### Crystals that contain osmium: maximum zone-centre phonon frequency without LO shift, elastic constant C44 and volume per atom

MACE-MPA-0 calculations in MACE gave the maximum zone-centre phonon frequency without LO shift, elastic constant C44 and volume per atom listed here for 10 crystals that contain osmium.

```
crystal,structure,"max. phonon at Γ, no LO shift (cm⁻¹)",C44 (GPa),volume per atom (Å³)
NbAg2OsO6,R-3,786.3,62.76,12.2
Li2NbOsO6,R-3,774.7,80.97,10.8
Sr2MgOsO6,Fm-3m,774.2,69.34,12.7
LiOsPb2O6,Fm-3m,725.7,41.93,12.9
BaSrOsO4,I4mm,659.8,38.22,14.8
Li2VOsO6,R3,585.0,76.16,10.0
OsSi,P2_13,447.2,165.04,13.5
CaOsS3,I4/mcm,439.1,8.48,19.0
RbOs2S6,Fd-3m,372.7,28.83,23.5
CoNiOsSi6,P3m1,351.8,39.32,13.9
```

- The volume per atom mostly falls as the elastic constant C44 rises: a higher elastic constant C44 tends to come with a smaller volume per atom.
- The trend fails for OsSi against NbAg2OsO6. With the higher elastic constant C44 (165.04 GPa against 62.76 GPa), OsSi has the larger volume per atom (13.5 Å³ against 12.2 Å³).
- Of all entries, OsSi has the highest elastic constant C44, at 165.04 GPa, while CaOsS3 has the lowest, at 8.48 GPa.